## The mean nearest-neighbour distance and density of crystals that contain oxygen as calculated

This table holds calculated mean nearest-neighbour distance and density for 10 crystals that contain oxygen. I ran the calculations in tblite 0.8.0 at the GFN1-xTB level. The mean atomic mass is listed for reference and follows from the formula alone.

| crystal | structure | mean nearest-neighbour distance (Å) | density (g/cm³) | mean atomic mass (u) |
|---|---|---|---|---|
| TiO2 | fluorite | 2.066 | 4.9 | 26.6 |
| Ti3AlO6 | R3 | 1.840 | 4.6 | 26.7 |
| Ti2O3 | Pnma | 2.004 | 5.4 | 28.7 |
| Ti2O3 | R-3c | 1.877 | 5.0 | 28.7 |
| V4C3O | Cmmm | 2.055 | 6.1 | 32.0 |
| Ga3PO7 | R3m | 1.731 | 4.5 | 32.0 |
| MgZnGa4O8 | F-43m | 2.039 | 5.2 | 35.5 |
| TiRu3O8 | Immm | 1.869 | 6.5 | 39.9 |
| TiRu3O8 | P2/m | 1.857 | 6.5 | 39.9 |
| RuO2 | rutile | 1.884 | 7.0 | 44.4 |

I see no clear relation between the density and the mean nearest-neighbour distance in this table. Of the crystals listed, TiO2 has the largest mean nearest-neighbour distance (2.066 Å) and Ga3PO7 the smallest mean nearest-neighbour distance (1.731 Å).